The following table holds 8 films that contain scandium. For each of them the work function and density of states near the Fermi level were calculated with PBE, and the program used was VASP.

\begin{tabular}{lrrrr}
\hline
crystal & crystal structure & film & work function (eV) & DOS within 0.2 eV of the Fermi level (states/eV per atom) \\
\hline
Sc2Al(11-20) & P6\_3/mmc & 4.9 Å & 3.395 & 1.92 \\
Sc2Co(101) & I4/mcm & 6.3 Å & 3.421 & 1.20 \\
ScAg(110) & CsCl type & 7.3 Å & 3.514 & 1.25 \\
Sc5PN4(001) & I4/m & 7.1 Å & 3.835 & 0.02 \\
ScTaGa2Si2(100) & C2 & 4.5 Å & 4.174 & 0.77 \\
ScAg2(001) & I4/mmm & 13.5 Å & 4.398 & 0.79 \\
Y3Sc5In2N10(100) & – & 8 Å, In at the surface & 4.439 & 0.21 \\
ScSb3Te2Se(11-20) & R3m & 6.2 Å & 4.637 & 0.42 \\
\hline
\end{tabular}

If we compare two crystals, the one with the larger work function will in most cases have the lower density of states near the Fermi level. ScAg2(001) and Sc5PN4(001) go against this. Although ScAg2(001) has the larger work function of the two (4.398 eV and 3.835 eV), its density of states near the Fermi level of 0.79 states/eV per atom is higher than the 0.02 states/eV per atom of Sc5PN4(001).